Using LDA in CP2K 2026.2, we calculated the densities of 8 crystals that contain selenium, and the results are collected in the table below. The mean atomic mass needs no calculation of this kind, as it follows from the formula alone.

| crystal | structure | mean atomic mass (u) | density (g/cm³) |
|---|---|---|---|
| Zn6SeS5 | P3m1 | 52.6 | 4.5 |
| Zn3InSe3S | P4/mmm | 72.5 | 6.4 |
| MgZn3Te2Se2 | P3m1 | 79.2 | 5.1 |
| In2TeSe | P3m1 | 109.1 | 5.8 |
| BiSb3Te4Se2 | R3m | 124.3 | 6.9 |
| BiSb5Te5Se | P3m1 | 127.9 | 7.0 |
| BiSe | rock salt | 144.0 | 8.7 |
| Hg4PbTe4Se | R3m | 159.9 | 7.7 |

- Where the mean atomic mass is higher, the density is usually higher as well.
- The comparison of MgZn3Te2Se2 with Zn3InSe3S goes against the trend. With 79.2 u to 72.5 u, MgZn3Te2Se2 has the higher mean atomic mass, but with 5.1 g/cm³ to 6.4 g/cm³, its density is the lower of the two.
- The volume per atom explains why MgZn3Te2Se2 falls behind Zn3InSe3S on density despite its heavier atoms. At 25.65 Å³ against 18.76 Å³, the extra room more than offsets the extra mass.
- BiSe has the highest density in the table, 8.7 g/cm³, and Zn6SeS5 the lowest density, 4.5 g/cm³.

Calculations of this type do not settle whether every crystal listed here can be made, and some of them are purely hypothetical.